### Results for crystals of space group Pm-3m: density and volume per atom

We calculated the density and volume per atom of 18 crystals of space group Pm-3m. The calculations used LDA and were run in GPAW. The mean atomic mass comes from the formula, not from the calculations.

```
crystal   density (g/cm³)  mean atomic mass (u)  volume per atom (Å³)
Li4Cl3F             2.286                 19.14                13.900
SrB6                3.576                 21.78                10.114
Sc3AlN4             4.404                 27.23                10.268
Ti3InN4             6.561                 39.31                 9.947
Al3RhN              5.550                 39.57                11.839
GaNi3N              8.572                 51.96                10.066
Sc3InC              4.930                 52.34                17.628
Ti3InN              6.491                 54.49                13.939
Ti3SnC              6.334                 54.86                14.384
LaCo3B              8.816                 65.30                12.300
Ca3BiN              5.186                 68.64                21.981
Y3TlC               7.223                 96.62                22.212
Pb4SeS3             8.182                125.49                25.470
Ba3SrTe4            5.332                126.25                39.318
Ba3BiN              6.551                127.00                32.191
Lu3InN             11.395                130.75                19.052
Pb4Se3S             8.499                137.22                26.809
Lu4O               11.801                143.18                20.146
```

Ba3SrTe4 has the largest volume per atom in the table, 39.318 Å³. Ti3InN4 has the smallest, 9.947 Å³. In general, a larger volume per atom goes with a higher mean atomic mass. Li4Cl3F and GaNi3N break the tendency. With 13.900 Å³, Li4Cl3F has a larger volume per atom than GaNi3N, which has 10.066 Å³. Yet the mean atomic mass of Li4Cl3F, 19.14 u, is lower than that of GaNi3N, 51.96 u. Likewise, Ba3SrTe4 and Lu4O run against the tendency. For Ba3SrTe4, the volume per atom is 39.318 Å³ and the mean atomic mass is 126.25 u. For Lu4O, the values are 20.146 Å³ and 143.18 u. So Ba3SrTe4 has the larger volume per atom but the lower mean atomic mass.